# Films that contain oxygen: ionisation energy and mean nearest-neighbour distance from calculation

For 8 films that contain oxygen, the ionisation energy and mean nearest-neighbour distance were computed with r2SCAN in the unnamed code, and the results appear in the table.

```
crystal         crystal structure    film  ionisation energy (eV)  mean nearest-neighbour distance (Å)
Sr2ZrTiO6(100)               I4/m   5.6 Å                    5.65                                2.011
In2O3(0001)                  R-3c   9.7 Å                    6.55                                2.077
Mg2As2O7(110)                C2/m  10.4 Å                    8.04                                1.742
SiO2(101)                  rutile   9.0 Å                    7.25                                1.677
CaO2(010)                    C2/c   7.1 Å                    4.38                                1.750
Ba2PdO3(100)                 Immm   7.7 Å                    1.82                                2.174
CdSn2O3(100)                 C2/m   9.1 Å                    4.57                                2.125
ZrO2(101)                P4_2/nmc   8.8 Å                    7.06                                2.065
```

The largest mean nearest-neighbour distance belonged to Ba2PdO3(100) (2.174 Å), the smallest to SiO2(101) (1.677 Å). Where the ionisation energy was higher, the mean nearest-neighbour distance was usually smaller. One exception was In2O3(0001) compared with CaO2(010). Its ionisation energy was higher, at 6.55 eV versus 4.38 eV, but its mean nearest-neighbour distance, at 2.077 Å, was larger than the 1.750 Å of CaO2(010).